We ran MACE-MPA-0 calculations in MACE for 15 crystals that contain lead, and the table gives their shear modulus, bulk modulus and density.

```
crystal      structure  shear modulus (GPa)  bulk modulus (GPa)  density (g/cm³)
BeCdSnPbAs4        I-4                19.75                  55            5.867
Cd3PbTe4         Pm-3m                18.33                  41            7.148
SrSn2PbO6         Amm2                73.11                 123            7.492
Ba2HfPbO6        Fm-3m                72.73                 136            8.062
V3PbO8            Cmmm                81.79                 190            5.989
LaNbAlPbO6    P4_2/mmc                66.84                 189            7.446
Pb8Te6SeS          P-1                21.07                  40            7.812
SrSiGePbO6        Pmmm               101.83                 161            7.371
GeSnPbC           P3m1                12.97                  61            7.445
ZnPb3Se4         Pm-3m                21.58                  47            7.508
CrCoCuPb         F-43m                19.42                 107           10.377
SnPb4Se2S3      I4/mmm                22.44                  47            7.104
Pb4Se3S           Pmmm                22.21                  45            7.721
SnPb4S5           C2/m                24.22                  50            6.865
Ba2SnPbO6         C2/m                45.47                 117            7.452
```

For the density, the two ends of the table are BeCdSnPbAs4 at 5.867 g/cm³ and CrCoCuPb at 10.377 g/cm³. In this table, the bulk modulus and the density are not related in any clear way.